**Crystals of three elements, elastic constant C44, Debye temperature and bulk modulus from calculation**

The table lists the elastic constant C44, Debye temperature and bulk modulus of 10 crystals of three elements, calculated with MACE-MPA-0 in MACE.

| crystal | structure | C44 (GPa) | elastic Debye temperature (K) | bulk modulus (GPa) |
|---|---|---|---|---|
| HgCdTe2 | P4/mmm | 13.60 | 152.34 | 42.48 |
| LaPtBi | half-Heusler | 29.57 | 187.89 | 79.05 |
| Au4PbBi | F-43m | 18.23 | 115.33 | 80.54 |
| ScInO3 | cubic perovskite | 28.34 | 432.37 | 120.85 |
| Ti7VC4 | R3m | 47.61 | 514.17 | 135.31 |
| TaAl3Rh2 | P4mm | 107.71 | 355.53 | 178.16 |
| Hf5B4C | R-3m | 141.63 | 407.09 | 190.56 |
| Al2RhIr | P4/mmm | 125.44 | 443.45 | 230.51 |
| TiAlIr4 | F-43m | 78.44 | 268.36 | 233.38 |
| CoPtW6 | P4/mmm | 90.14 | 251.51 | 262.21 |

A higher bulk modulus is mostly accompanied by a higher elastic constant C44. For CoPtW6 and Hf5B4C the trend does not hold: CoPtW6 has the higher bulk modulus (262.21 GPa, 190.56 GPa for Hf5B4C), and its elastic constant C44 of 90.14 GPa is lower than the 141.63 GPa of Hf5B4C. Another exception concerns TiAlIr4 and TaAl3Rh2. Although TiAlIr4 has the higher bulk modulus of the two (233.38 GPa against 178.16 GPa), the elastic constant C44 of TiAlIr4 is lower (78.44 GPa against 107.71 GPa). Averaged over the 3 crystals that contain aluminium, the bulk modulus is 214.02 GPa. The other crystals average 130.14 GPa.